**Calculated distance to the site's neighbours and change in volume per atom of point defects in crystals that contain aluminium**

For this exercise, the distance to the site's neighbours and change in volume per atom of 17 point defects in crystals that contain aluminium were calculated with PET-OMat-S, using UPET 0.3.1, and collected in the table below.

```
crystal	crystal structure	defect	mean distance to neighbours (Å)	change in volume (%)
GaAl3N4	P-43m	C-doped, cell of 32 atoms	1.942	1.28
AlN	wurtzite	O-doped, cell of 36 atoms	1.972	-0.39
TaAlO4	P2/c	Zr-doped, cell of 24 atoms	2.119	1.48
Sc2AlIn2N5	R3m	25% Sn	2.306	0.91
Al2PN	P3m1	S-doped, cell of 36 atoms	2.333	-0.35
Al2Ga2As3P	Pm	Si-doped, cell of 32 atoms	2.377	-0.46
LiAlS2	R3m	Mg-doped, cell of 28 atoms	2.500	1.23
Al4In2As3P3	Cm	11.1% Si	2.502	0.71
AlFeCo2	P4/mmm	25% Mo	2.505	2.65
Ga3AlAs4	Cm	6.25% Se	2.603	0.82
Al7CuRu8	I4/mmm	Zn-doped, cell of 32 atoms	2.609	0.13
AlInAs2	R3m	12.5% Cd	2.622	-0.28
AlIn2Sb2As	P3m1	5.56% Si	2.641	-0.86
Al2CoRh	P4/mmm	12.5% Pd	2.751	0.49
NbAl3	I4/mmm	20% Mn	2.780	-1.81
Al5Mo	R-3c	25% W	2.790	0.05
AlGa	R-3m	Sn-doped, cell of 32 atoms	3.016	1.99
```

The change in volume per atom was largest for AlFeCo2 with 25% Mo and smallest for NbAl3 with 20% Mn, with values of 2.65 % and -1.81 %. Knowing the change in volume per atom of a crystal in this set did not tell us much about its distance to the site's neighbours.